**Calculated formation energy, mean nearest-neighbour distance and band gap of crystals of space group R-3 that contain oxygen**

We calculated the formation energy, mean nearest-neighbour distance and band gap of 8 crystals of space group R-3 that contain oxygen. The method was r2SCAN, and the program was the unnamed code.

| crystal | formation energy (eV/atom) | mean nearest-neighbour distance (Å) | band gap (eV) |
|---|---|---|---|
| Ba2LaTaO6 | -3.38 | 2.18 | 4.22 |
| CdPbO3 | -1.13 | 2.17 | 0.29 |
| AgBiO3 | -0.66 | 2.16 | 0.00 |
| YScO3 | -3.82 | 2.11 | 5.01 |
| ZrCdO3 | -2.72 | 2.09 | 3.76 |
| Ag6TeO6 | -0.48 | 2.05 | 0.43 |
| ScGaO3 | -2.92 | 1.97 | 4.90 |
| AlBiO3 | -2.27 | 1.93 | 3.46 |

Of all crystals here, YScO3 has the largest band gap. Its value is 5.01 eV. The smallest band gap belongs to AgBiO3, with 0.00 eV. Crystals with a higher formation energy mostly have a smaller band gap. There are exceptions. Among the departures from this tendency is Ag6TeO6. Its formation energy of -0.48 eV/atom exceeds the -1.13 eV/atom of CdPbO3, whereas its band gap (0.43 eV) is larger than the 0.29 eV found for CdPbO3.